The following table lists 11 point defects in crystals that contain hafnium together with their maximum atomic spin moment and maximum gap near the Fermi level, values that were obtained from SCAN calculations carried out in VASP 6.6.1. Before these calculations were carried out, the crystal structures had been relaxed with a different method, PBEsol.

```
crystal    crystal structure                                        defect  max. spin moment of an atom (μB)  max. gap near the Fermi level (eV)
HfWO5                   Pmm2                                          5% N                              0.16                                0.51
Zr3HfO8                 Amm2                                       12.5% N                              0.56                                1.40
Hf5SiN8                F-43m                                        20% Al                              0.11                                1.68
Sr2HfTiO6               I4/m                                       16.7% N                              0.56                                1.72
HfTi3O8                   P2    Ti vacancy (site 1 of 3), cell of 23 atoms                              0.68                                1.73
ZrHfTi2O8                 Pm                    Sb-doped, cell of 24 atoms                              0.24                                2.05
Ba2ZrHfO6             P4/mmm                                       16.7% N                              0.59                                2.20
HfTiO4              P2_12_12                  Hf vacancy, cell of 23 atoms                              0.64                                2.24
ZrHfO4                 P-4m2  25% N, −1% biaxial strain in the (001) plane                              0.50                                2.31
Ba2HfTiO6              Fm-3m                  Ba vacancy, cell of 29 atoms                              0.14                                2.73
HfO2                  P2_1/c                                       6.25% N                              0.49                                3.14
```

Within this set, the Ti vacancy in HfTi3O8 has the largest maximum atomic spin moment, at 0.68 μB, whereas Hf5SiN8 with 20% Al has the smallest maximum atomic spin moment, at 0.11 μB. No clear relation between the maximum atomic spin moment and the maximum gap near the Fermi level emerges from these results.